We calculate the band gaps of 11 crystals of space group R3m that contain sulfur with revTPSS, using VASP 6.6.1, and collect the results in the table below. You start from structures that were already relaxed with PBEsol. The mean atomic mass is not a result of the calculations. It follows directly from the formula.

| crystal | band gap (eV) | mean atomic mass (u) |
|---|---|---|
| CaMgSO | 2.215 | 28.11 |
| SrMgSO | 2.372 | 40.00 |
| MgZn4S5 | 2.451 | 44.61 |
| BaMgSO | 2.639 | 52.42 |
| Zn5SeS4 | 1.823 | 53.41 |
| CrAgS2 | 0.795 | 56.00 |
| Zn3Cd2Se2S3 | 1.452 | 67.51 |
| Zn2TeS | 0.490 | 72.60 |
| Zn2Pb3Se2S3 | 0.824 | 100.65 |
| InSbTe2S | 0.000 | 104.77 |
| Pb5Te2Se2S | 0.431 | 148.12 |

The mean atomic mass and the band gap mostly move in opposite directions: where the mean atomic mass is higher, the band gap is usually smaller. The tendency breaks for BaMgSO and CaMgSO. With 52.42 u against 28.11 u, the mean atomic mass of BaMgSO is higher, yet its band gap (2.639 eV) is larger than that of CaMgSO (2.215 eV). The series CaMgSO 2.215 eV, SrMgSO 2.372 eV, BaMgSO 2.639 eV replaces one element by the next one down its group. The band gap grows at each step. BaMgSO has the largest band gap in the table, 2.639 eV, and InSbTe2S has the smallest, 0.000 eV.